The values below are work function, density of states near the Fermi level and surface energy of 8 films that contain zirconium, computed with PBEsol as implemented in Quantum ESPRESSO.

| crystal | crystal structure | film | work function (eV) | DOS within 0.2 eV of the Fermi level (states/eV per atom) | surface energy (J/m²) |
|---|---|---|---|---|---|
| ZrHfAu4(100) | C2/m | 4.4 Å | 5.055 | 1.0 | 1.617 |
| Zr3Hf(0001) | P6_3/mmc | 5.1 Å | 4.178 | 1.6 | 1.709 |
| ZrHfCN(110) | P4/mmm | 4.6 Å | 2.632 | 0.3 | 1.858 |
| Zr4CN(010) | Cmmm | 15.3 Å | 3.224 | 0.7 | 2.091 |
| Zr2InC(11-20) | P6_3/mmc | 8.3 Å | 3.144 | 0.8 | 2.188 |
| ZrSi(010) | Cmcm | 19.8 Å | 3.239 | 0.6 | 2.247 |
| ZrCo2Si2(100) | I4/mmm | 7.4 Å | 4.599 | 1.0 | 2.897 |
| Zr2CN(100) | P4/nmm | 9.8 Å | 3.020 | 0.4 | 3.271 |

Most crystals with a higher density of states near the Fermi level also show a larger work function, although the pattern is not strict. Compare Zr2InC(11-20) and ZrSi(010): the density of states near the Fermi level is 0.8 states/eV per atom for Zr2InC(11-20) and 0.6 states/eV per atom for ZrSi(010), yet the work function of Zr2InC(11-20), 3.144 eV, is smaller than that of ZrSi(010), 3.239 eV. For the 3 crystals that contain nitrogen, the mean density of states near the Fermi level comes to 0.5 states/eV per atom. The remaining crystals average 1.0 states/eV per atom. Of all entries, Zr3Hf(0001) has the highest density of states near the Fermi level, 1.6 states/eV per atom, and ZrHfCN(110) the lowest, 0.3 states/eV per atom.